### Table of volume per atom and density for crystals that contain tellurium

For 11 crystals that contain tellurium we calculated the volume per atom and density with PBE in VASP, and the results are gathered in the table below. While the other values are calculated, the mean atomic mass is read off from the composition given by the formula.

```
crystal	structure	volume per atom (Å³)	mean atomic mass (u)	density (g/cm³)
Mg7Te	C2	23.53	37.22	2.6
Be3TeSe2	P4mm	24.35	52.10	3.6
Na3SbTe3	P2_13	32.38	81.93	4.2
MgCd2TeSe2	P-3m1	30.38	89.11	4.9
BeTe	P1	22.74	68.31	5.0
ZnBe3Te4	P1	24.41	75.35	5.1
BaTe	Cmcm	41.96	132.47	5.2
MgCd3Te2	R-3m	27.98	102.79	6.1
SiTe3	Cu3Au type	26.11	102.72	6.5
BeNiTe6	R-3	24.64	104.16	7.0
PtTeSe3	R-3m	24.69	111.92	7.5
```

Sorting the table by mean atomic mass shows the volume per atom mostly rising with it, so crystals with a higher mean atomic mass usually have a larger volume per atom. One exception to this is BeNiTe6, which has a higher mean atomic mass than Na3SbTe3 (104.16 u against 81.93 u), yet its volume per atom of 24.64 Å³ is smaller than the 32.38 Å³ of Na3SbTe3. Averaged over the 4 crystals that contain beryllium, the volume per atom is 24.04 Å³, compared with 29.58 Å³ for the rest. BaTe shows the largest volume per atom in this set, 41.96 Å³, and BeTe the smallest, 22.74 Å³.

PBE usually gives volumes slightly larger than measured, and so densities that are slightly too low.